### Table of maximum atomic spin moment, change in volume per atom, distance to the site's neighbours and gap between filled and empty levels for point defects in crystals that contain oxygen

Below are the maximum atomic spin moment, change in volume per atom, distance to the site's neighbours and gap between filled and empty levels of 13 point defects in crystals that contain oxygen. All values were calculated with r2SCAN, using the unnamed code.

| crystal | crystal structure | defect | max. spin moment of an atom (μB) | change in volume (%) | mean distance to neighbours (Å) | gap between filled and empty levels (eV) |
|---|---|---|---|---|---|---|
| CsAuO | I4/mmm | 25% F | 0.16 | 3.52 | 2.755 | 0.623 |
| TiO2 | P4_2/mnm | P-doped, cell of 24 atoms | 0.40 | 9.27 | 2.389 | 1.014 |
| In2Si2O7 | C2/m | Pb-doped, cell of 33 atoms | 0.21 | 1.86 | 2.363 | 0.363 |
| Li2O | antifluorite | 2.5% Cd | 0.12 | 4.84 | 2.272 | 0.546 |
| PbO2 | Pa-3 | N-doped, cell of 48 atoms | 0.89 | 0.47 | 2.247 | 0.000 |
| K2TaSbO6 | P4/mmm | 8.33% N | 0.64 | 1.49 | 2.038 | 0.000 |
| BiFeO3 | R3c | Cr-doped, cell of 30 atoms | 3.92 | −0.73 | 1.995 | 1.331 |
| YNbO4 | C2/c | 6.25% N | 0.58 | 0.64 | 1.971 | 1.218 |
| ZrSiO4 | I4_1/a | Ga-doped, cell of 60 atoms | 0.08 | 1.05 | 1.837 | 0.000 |
| CrReO4 | P-43m | 3.12% N | 3.22 | −0.55 | 1.828 | 0.000 |
| BiVO4 | I4_1/amd | 12.5% W | 0.72 | 1.73 | 1.773 | 0.495 |
| CaZnC2O6 | R-3 | Al-doped, cell of 40 atoms | 0.16 | 1.00 | 1.760 | 0.000 |
| MoO3 | P2_1/c | Si-doped, cell of 32 atoms | 0.75 | −3.67 | 1.751 | 0.547 |

In most cases, a crystal whose maximum atomic spin moment is larger has a smaller change in volume per atom. Compare P-doped TiO2 with Ga-doped ZrSiO4: the maximum atomic spin moment is 0.40 μB and 0.08 μB, so P-doped TiO2 has the larger maximum atomic spin moment. The change in volume per atom of P-doped TiO2 (9.27 %) is nevertheless larger than that of Ga-doped ZrSiO4 (1.05 %). In the table, Cr-doped BiFeO3 has the largest maximum atomic spin moment, at 3.92 μB, and Ga-doped ZrSiO4 has the smallest maximum atomic spin moment, at 0.08 μB.